For 9 crystals of space group Pm-3, we calculated the Poisson's ratio, bulk modulus and lattice parameter a with MACE-MPA-0, using MACE 0.3.16. The results are collected in the table below.

| crystal | Poisson's ratio | bulk modulus (GPa) | a (Å) |
|---|---|---|---|
| Ti6GaPb | 0.329 | 104.74 | 5.1795 |
| CoCuW6 | 0.309 | 244.14 | 4.9183 |
| Nb6HgSn | 0.278 | 121.95 | 5.3276 |
| Nb6InCd | 0.299 | 116.80 | 5.3138 |
| Nb6GaPb | 0.292 | 129.11 | 5.2844 |
| Ta6RhIr | 0.362 | 302.28 | 5.1390 |
| V6RuGe | 0.308 | 194.43 | 4.7302 |
| CoPtMo6 | 0.370 | 274.27 | 4.9585 |
| Nb6InSn | 0.283 | 122.15 | 5.3400 |

Of all entries, Nb6InSn shows the largest lattice parameter a and V6RuGe the smallest, at 5.3400 Å and 4.7302 Å respectively. In general, the Poisson's ratio is lower where the lattice parameter a is larger, with some exceptions. Ta6RhIr runs against this trend. Its lattice parameter a is larger than that of V6RuGe (5.1390 Å against 4.7302 Å), yet its Poisson's ratio is higher (0.362 against 0.308). The 4 crystals that contain niobium have a mean lattice parameter a of 5.3164 Å, the others one of 4.9851 Å.